### Mean nearest-neighbour distance and surface energy in films with (110) faces

This entry lists 10 films with (110) faces together with their mean nearest-neighbour distance and surface energy, which I obtained from MACE-MPA-0 calculations in MACE 0.3.16.

```
crystal        crystal structure    film  mean nearest-neighbour distance (Å)  surface energy (J/m²)
AlAs(110)            zinc blende  16.1 Å                                 2.46                    0.7
Mn2As2O7(110)               C2/m  10.4 Å                                 1.79                    0.4
HfTiCrN3(110)               I4mm   4.3 Å                                 2.05                    1.3
TiVGe4(110)                 F222   8.5 Å                                 2.57                    1.6
FeRu(110)              CsCl type   8.4 Å                                 2.55                    2.2
CoCu2(110)                I4/mmm   6.9 Å                                 2.43                    1.6
LiTiO2(110)               P4/mmm   6.3 Å                                 2.01                    0.5
TiFe(110)              CsCl type  16.5 Å                                 2.52                    2.4
VFeSb(110)          half-Heusler  10.2 Å                                 2.42                    1.3
NbZn2Fe(110)              P4/mmm   7.7 Å                                 2.58                    1.5
```

In this set the surface energy is lowest for Mn2As2O7(110) (0.4 J/m²) and highest for TiFe(110) (2.4 J/m²). I see the surface energy and the mean nearest-neighbour distance rising together in most cases: a crystal with a higher surface energy usually has a larger mean nearest-neighbour distance.

TiFe(110) does not fit this: its surface energy is higher than that of NbZn2Fe(110) (2.4 J/m² against 1.5 J/m²), yet its mean nearest-neighbour distance is smaller (2.52 Å against 2.58 Å). Averaged over the 4 crystals that contain iron, the surface energy is 1.9 J/m². For the rest it is 1.0 J/m².